Using the unnamed code with r2SCAN, band gap and volume per atom were computed for 10 crystals that contain sulfur, and these values make up the table below. Keep in mind that the mean atomic mass follows from the formula alone.

```
crystal     structure  band gap (eV)  mean atomic mass (u)  volume per atom (Å³)
BaS         NiAs type            2.8                  84.7                 33.28
HgS       zinc blende            0.0                 116.3                 26.05
WS        zinc blende            0.0                 108.0                 25.92
CdS       zinc blende            1.5                  72.2                 25.39
SbS              R-3m            0.0                  76.9                 22.82
MgS          wurtzite            4.2                  28.2                 22.68
Ag2S     antifluorite            0.0                  82.6                 19.78
ZnS            P6/mmm            0.0                  48.7                 17.93
WS2          P4_2/nmc            0.0                  82.7                 17.45
Mg2SO            R-3m            1.6                  24.2                 13.28
```

Volume per atom and mean atomic mass tend to move together here, a larger volume per atom mostly coming with a higher mean atomic mass. Compare CdS with WS2. With 25.39 Å³ against 17.45 Å³, CdS has the larger volume per atom, and still its mean atomic mass is lower: 72.2 u against 82.7 u. At the top of the range stands BaS, with a volume per atom of 33.28 Å³. At the bottom stands Mg2SO, with 13.28 Å³.